Calculated band gap, volume per atom and electronic permittivity of crystals that contain sodium

Calculated values of band gap, volume per atom and electronic permittivity are tabulated for 11 crystals that contain sodium. The method is PBEsol and the program VASP 6.6.1.

| crystal | structure | band gap (eV) | volume per atom (Å³) | electronic relative permittivity |
|---|---|---|---|---|
| Na4IF3 | Pm-3m | 4.497 | 19.80 | 2.3 |
| NaLiC2 | Imm2 | 3.325 | 14.96 | 2.9 |
| Na2CrO4 | Cmcm | 2.750 | 13.69 | 2.9 |
| Na2TeO3 | P-3 | 3.209 | 15.03 | 3.2 |
| NaLaMoO5 | P4/nmm | 2.955 | 15.75 | 3.6 |
| Na3I2Br | P4/mmm | 2.047 | 29.42 | 3.7 |
| Na4Mg2Se3S | Fmm2 | 2.299 | 26.90 | 3.8 |
| Na6AsPS8 | P-4 | 1.606 | 21.13 | 4.5 |
| Na2SrGeS4 | I-42m | 2.465 | 23.60 | 4.6 |
| NaSrLiGeS4 | I-4 | 2.362 | 21.68 | 5.0 |
| NaYbSe2 | R-3m | 1.765 | 24.12 | 6.2 |

The electronic permittivity ranges from 2.3 for Na4IF3 to 6.2 for NaYbSe2. On the whole, the band gap is smaller where the electronic permittivity is higher. The tendency does not hold for Na2SrGeS4 and Na3I2Br. Although Na2SrGeS4 has the higher electronic permittivity of the two (4.6, 3.7), its band gap of 2.465 eV is larger than the 2.047 eV of Na3I2Br.